Below are the mean nearest-neighbour distance, Young's modulus, bulk modulus and elastic constant C13 of 9 crystals of space group P4/nmm. All values come from PET-OMat-S calculations run in UPET.

| crystal | mean nearest-neighbour distance (Å) | Young's modulus (GPa) | bulk modulus (GPa) | C13 (GPa) |
|---|---|---|---|---|
| NaTiAs | 2.77 | 51.89 | 40.77 | 26.08 |
| MgScBiSb | 3.07 | 58.53 | 49.54 | 27.21 |
| InAgSe2 | 2.76 | 41.27 | 54.80 | 41.40 |
| LaZn2SnAs | 2.76 | 21.35 | 61.35 | 46.44 |
| LaZn2AlAs | 2.70 | 60.61 | 67.36 | 52.38 |
| NbSiP | 2.56 | 269.26 | 172.67 | 86.03 |
| TaMnP | 2.43 | 268.78 | 216.00 | 123.98 |
| CoCu4Ag2Rh | 2.62 | 107.90 | 134.42 | 127.10 |
| ThPt2Ge2 | 2.66 | 66.82 | 143.34 | 130.13 |

In general, a higher elastic constant C13 goes with a higher bulk modulus in this table. One exception is CoCu4Ag2Rh compared with NbSiP. Its elastic constant C13 of 127.10 GPa exceeds the 86.03 GPa of NbSiP, while its bulk modulus of 134.42 GPa is lower than the 172.67 GPa of NbSiP.

Likewise, ThPt2Ge2 has a higher elastic constant C13 than TaMnP (130.13 GPa and 123.98 GPa), while its bulk modulus of 143.34 GPa is lower than the 216.00 GPa found for TaMnP. ThPt2Ge2 shows the highest elastic constant C13 in the table (130.13 GPa). The lowest elastic constant C13 belongs to NaTiAs (26.08 GPa). The calculations say nothing about whether all of these crystals can be made, and some of them exist only on paper.